### Computed mean nearest-neighbour distance, density and band gap of some crystals of space group P-43m

Using VASP 6.6.1, the mean nearest-neighbour distance, density and band gap of 7 crystals of space group P-43m were calculated with r2SCAN. The results are set out in the table below. The mean atomic mass needs no calculation of this kind, since it follows from the formula alone.

```
crystal    mean atomic mass (u)  mean nearest-neighbour distance (Å)  density (g/cm³)  band gap (eV)
Ti3V5Cr16                  51.3                                 2.50            6.766            0.0
LaZn3O4                    49.9                                 2.08            5.764            0.0
Hf4GeSn3                  142.8                                 2.70            7.237            0.2
AlIn3As4                   83.9                                 2.54            5.173            0.7
AlB3As4                    44.9                                 2.16            4.659            1.1
AlB3P4                     22.9                                 2.06            2.755            1.2
AlB3N4                     14.4                                 1.64            3.430            4.2
```

By and large, the density falls as the band gap rises in this table, so that a larger band gap usually means a lower density. Compare Hf4GeSn3 with LaZn3O4. The band gap of Hf4GeSn3 is 0.2 eV, that of LaZn3O4 0.0 eV, and yet the density of Hf4GeSn3 (7.237 g/cm³) is higher than that of LaZn3O4 (5.764 g/cm³).